# Computed values for crystals of space group P4mm: volume per atom and density

Below, the volume per atom and density of 10 crystals of space group P4mm are shown. These values were obtained from MACE-MPA-0 calculations in MACE 0.3.16. No calculation gives the mean atomic mass. It is read from the formula.

| crystal | volume per atom (Å³) | density (g/cm³) | mean atomic mass (u) |
|---|---|---|---|
| CdCoIrSi | 14.047 | 11.57 | 97.9 |
| Fe3NiPt | 12.699 | 11.02 | 84.3 |
| Zr2HfTiN4 | 11.547 | 8.36 | 58.1 |
| CoRuSiGe | 13.168 | 8.22 | 65.2 |
| MnBiO3 | 12.789 | 8.10 | 62.4 |
| ZrNb2Pb3O9 | 14.436 | 8.00 | 69.5 |
| TiBiO3 | 13.036 | 7.77 | 61.0 |
| Ba2VPN4 | 15.264 | 5.61 | 51.6 |
| Ta3SbO10 | 18.971 | 5.16 | 58.9 |
| MgCu | 16.110 | 4.53 | 43.9 |

Of all entries, the volume per atom of Ta3SbO10 is largest (18.971 Å³). That of Zr2HfTiN4 is smallest (11.547 Å³). In most cases, a larger volume per atom goes with a lower density. Exceptions may occur. One exception is CdCoIrSi compared with MnBiO3: CdCoIrSi has the larger volume per atom of the two (14.047 Å³ against 12.789 Å³), yet its density is higher (11.57 g/cm³ against 8.10 g/cm³). The higher density of CdCoIrSi is explained by atomic mass alone. Its atoms have a mean mass of 97.9 u, while those of MnBiO3 have 62.4 u. This outweighs the larger volume per atom of CdCoIrSi, since density is mean atomic mass over volume per atom. The volume per atom is almost equal for Fe3NiPt (12.699 Å³) and MnBiO3 (12.789 Å³). The density, however, is 11.02 g/cm³ for Fe3NiPt and 8.10 g/cm³ for MnBiO3.